In the table that follows, 9 crystals of space group Pm are listed together with their maximum atomic spin moments. These values were not measured but calculated, with SCAN in VASP. Relaxation of the crystal structures had been carried out earlier, with PBEsol. Unlike the other columns, the mean atomic mass was not calculated but taken from the chemical formula.

| crystal | max. spin moment of an atom (μB) | mean atomic mass (u) |
|---|---|---|
| FeCoNiPt | 3.22 | 92.14 |
| Fe2Ni5Pd4Pt | 3.31 | 85.49 |
| CoNiRhRu | 2.09 | 80.40 |
| Fe3Co2Ni6Pt | 3.05 | 69.39 |
| VNi2Pd3Si2Ge | 1.71 | 68.49 |
| Fe3Co2Ni6Pd | 3.06 | 62.00 |
| Fe2CuPtB4 | 1.88 | 51.69 |
| Fe2NiPtB4 | 1.89 | 51.09 |
| HfV3O8 | 1.12 | 38.28 |

The largest maximum atomic spin moment in the table was that of Fe2Ni5Pd4Pt, 3.31 μB, and the smallest was that of HfV3O8, 1.12 μB. Where the maximum atomic spin moment was larger, the mean atomic mass was mostly higher too. This did not hold for Fe3Co2Ni6Pd and CoNiRhRu. The maximum atomic spin moment of Fe3Co2Ni6Pd was larger (3.06 μB against 2.09 μB), while its mean atomic mass was lower (62.00 u against 80.40 u). The tendency was likewise broken by Fe2NiPtB4 when set beside VNi2Pd3Si2Ge. Its maximum atomic spin moment was larger, 1.89 μB as opposed to 1.71 μB for VNi2Pd3Si2Ge, while its mean atomic mass was lower, 51.09 u as opposed to 68.49 u.